We calculated the formation energy and mean nearest-neighbour distance of 11 crystals of three elements with r2SCAN in VASP. The table reports the results. The mean atomic mass is not a result of the calculations. It follows directly from the formula.

```json
[
  {"crystal": "CdSnTe2", "structure": "R3m", "mean atomic mass (u)": 121.6, "formation energy (eV/atom)": -0.26, "mean nearest-neighbour distance (Å)": 2.895},
  {"crystal": "ZrHfAl6", "structure": "Cmcm", "mean atomic mass (u)": 54.0, "formation energy (eV/atom)": -0.49, "mean nearest-neighbour distance (Å)": 2.819},
  {"crystal": "TaNb2Sb", "structure": "Ama2", "mean atomic mass (u)": 122.1, "formation energy (eV/atom)": -0.29, "mean nearest-neighbour distance (Å)": 2.713},
  {"crystal": "CsCu2Br3", "structure": "Cmcm", "mean atomic mass (u)": 83.3, "formation energy (eV/atom)": -1.04, "mean nearest-neighbour distance (Å)": 2.670},
  {"crystal": "BaBe2As2", "structure": "I4/mmm", "mean atomic mass (u)": 61.0, "formation energy (eV/atom)": -0.78, "mean nearest-neighbour distance (Å)": 2.549},
  {"crystal": "Pt6Si2Ge", "structure": "Cmcm", "mean atomic mass (u)": 144.4, "formation energy (eV/atom)": -0.66, "mean nearest-neighbour distance (Å)": 2.475},
  {"crystal": "Ca2NF", "structure": "P-3m1", "mean atomic mass (u)": 28.3, "formation energy (eV/atom)": -2.17, "mean nearest-neighbour distance (Å)": 2.445},
  {"crystal": "Zr3TiS8", "structure": "Pmm2", "mean atomic mass (u)": 48.2, "formation energy (eV/atom)": -1.62, "mean nearest-neighbour distance (Å)": 2.439},
  {"crystal": "MgSnN2", "structure": "R3m", "mean atomic mass (u)": 42.8, "formation energy (eV/atom)": -0.40, "mean nearest-neighbour distance (Å)": 2.047},
  {"crystal": "LaTi2O6", "structure": "I-42m", "mean atomic mass (u)": 36.7, "formation energy (eV/atom)": -3.19, "mean nearest-neighbour distance (Å)": 2.005},
  {"crystal": "MgCrO4", "structure": "I4_1/amd", "mean atomic mass (u)": 23.4, "formation energy (eV/atom)": -2.15, "mean nearest-neighbour distance (Å)": 1.724}
]
```

At 2.895 Å, the mean nearest-neighbour distance of CdSnTe2 is the largest in the table. At the other end stands MgCrO4, with 1.724 Å. The mean nearest-neighbour distance and the mean atomic mass mostly rise together in this table. The tendency does not hold for ZrHfAl6 and Pt6Si2Ge. Although the mean nearest-neighbour distance is larger for ZrHfAl6, at 2.819 Å compared with 2.475 Å, its mean atomic mass of 54.0 u is lower than the 144.4 u of Pt6Si2Ge. Pt6Si2Ge and Zr3TiS8 have nearly the same mean nearest-neighbour distance, 2.475 Å and 2.439 Å. Their mean atomic masses differ clearly, at 144.4 u and 48.2 u.